Table of minimum direct gap, mean nearest-neighbour distance and density for crystals of four elements

For 18 crystals of four elements the calculated minimum direct gap, mean nearest-neighbour distance and density are given below. The calculations used rev-vdW-DF2 and were run in VASP.

```
crystal,minimum direct gap (eV),mean nearest-neighbour distance (Å),density (g/cm³)
WMoTeSe3 (P-3m1),1.1,2.58,8.212
Pb8Te2Se3S3 (Pm),0.4,2.96,7.790
BiSbTeSe2 (R3m),0.3,2.93,6.872
BiSbTe2S (Cm),0.5,2.91,6.717
Sr2Pb2SO3 (Fmm2),0.6,2.46,6.566
BaCdTeO (Cmcm),0.8,2.53,6.335
YGe2SbTe5 (P3m1),0.5,2.98,6.057
Ge2Sb2Te4S (R3m),0.6,2.89,5.913
K2TaNbO6 (R3m),2.0,2.12,5.689
HfSn2Se3S3 (Cm),0.6,2.61,5.620
PtSnP2Se6 (C2),0.7,2.31,5.392
ZrHfSeS3 (P3m1),1.0,2.58,5.383
GaInTeSe (R3m),0.2,2.66,5.366
YAlB2N4 (P3m1),0.9,1.75,4.284
Mg2CdSnO4 (Pmm2),1.4,2.05,4.282
CuSn2SbCl8 (P4mm),0.5,2.60,3.633
AlInAsCl (R3m),1.5,2.61,3.614
CaInH2N (P-6m2),0.6,2.20,2.814
```

Broadly, a larger mean nearest-neighbour distance comes with a smaller minimum direct gap in this table, although the pattern is not strict. AlInAsCl and CaInH2N go against this tendency. AlInAsCl has the larger mean nearest-neighbour distance (2.61 Å against 2.20 Å), yet its minimum direct gap is larger (1.5 eV against 0.6 eV). CuSn2SbCl8 and AlInAsCl are almost equal in mean nearest-neighbour distance, at 2.60 Å and 2.61 Å, but clearly apart in minimum direct gap, at 0.5 eV and 1.5 eV.